In the table that follows, each of 14 films that contain nitrogen is listed with its mean nearest-neighbour distance, surface energy and ionisation energy, as calculated in the unnamed code with r2SCAN+rVV10.

```
crystal          crystal structure   film  mean nearest-neighbour distance (Å)  surface energy (J/m²)  ionisation energy (eV)
Si2N2O(110)                 Cmc2_1  9.4 Å                               1.6455                   2.17                    6.91
SiGeN2O(010)                    Cm  9.0 Å                               1.6818                   2.20                    6.83
KCSN(010)                     Pbcm  6.6 Å                               1.6830                   0.28                    6.38
Al2PN(11-20)                  P3m1  5.2 Å                               1.9581                   0.93                    5.57
AlGa3PN3(010)                   Cm  5.0 Å                               1.9243                   1.35                    5.54
AlN(110)               zinc blende  4.6 Å                               1.8154                   2.79                    5.33
MgCN2(11-20)              P6_3/mmc  4.9 Å                               1.4308                   1.03                    5.10
ZrZnN2(11-20)                 P3m1  8.2 Å                               1.9639                   1.87                    4.51
ScAlN2(010)                 Pna2_1  3.4 Å                               1.8435                   1.89                    4.48
ZnMoN2(11-20)             P6_3/mmc  4.3 Å                               1.8860                   2.91                    4.40
WMoN2(11-20)                  P3m1  5.8 Å                               1.9595                   1.65                    4.17
YSc2In2N5(010)                Imm2  6.9 Å                               2.2686                   1.29                    4.05
ScInN2(110)                 P4/mmm  6.8 Å                               2.2355                   1.35                    3.87
Y2ScGaN4(11-20)                R3m  6.6 Å                               2.0786                   2.10                    3.48
```

Of all the crystals in the table, Si2N2O(110) has the highest ionisation energy, 6.91 eV, and Y2ScGaN4(11-20) the lowest, 3.48 eV. The ionisation energy and the mean nearest-neighbour distance tend to move in opposite directions: where the ionisation energy is higher, the mean nearest-neighbour distance is usually smaller. KCSN(010) and MgCN2(11-20) go against this tendency. KCSN(010) has the higher ionisation energy (6.38 eV against 5.10 eV), yet its mean nearest-neighbour distance is larger: 1.6830 Å against 1.4308 Å.